### Change in volume per atom and substitution energy of zinc-doped crystals that contain aluminium

Listed below are change in volume per atom and substitution energy of 10 zinc-doped crystals that contain aluminium. All values were calculated with PBEsol using GPAW.

```
crystal      crystal structure                      defect  change in volume (%)  substitution energy (eV)
AlGa3Sb2As2              P-4m2  Zn-doped, cell of 32 atoms                 −0.56                     0.395
Al2SbP                   P-4m2  Zn-doped, cell of 32 atoms                 −0.51                     0.737
Ti3Al                 P6_3/mmc  Zn-doped, cell of 24 atoms                 −0.47                     0.760
AlIn3P4                    R3m  Zn-doped, cell of 32 atoms                 −0.41                     1.279
NbAl6W                    Cmmm  Zn-doped, cell of 32 atoms                 −0.35                    −0.214
AlGa2As3                P6_3mc  Zn-doped, cell of 36 atoms                 −0.32                     0.729
TiNbAl10                  P312  Zn-doped, cell of 36 atoms                 −0.16                     0.512
TiNbAl6                 P4/mmm  Zn-doped, cell of 32 atoms                 −0.06                     0.459
AlB2                    P6/mmm  Zn-doped, cell of 24 atoms                  0.37                     0.790
TiAl4Cu                 I4/mmm  Zn-doped, cell of 24 atoms                  0.83                    −0.157
```

The table shows no clear tendency connecting change in volume per atom with substitution energy. At the ends of the change in volume per atom range stand Zn-doped AlGa3Sb2As2, with −0.56 %, and Zn-doped TiAl4Cu, with 0.83 %. Energies are given for neutral defects, with the pure elements as the source and sink of atoms.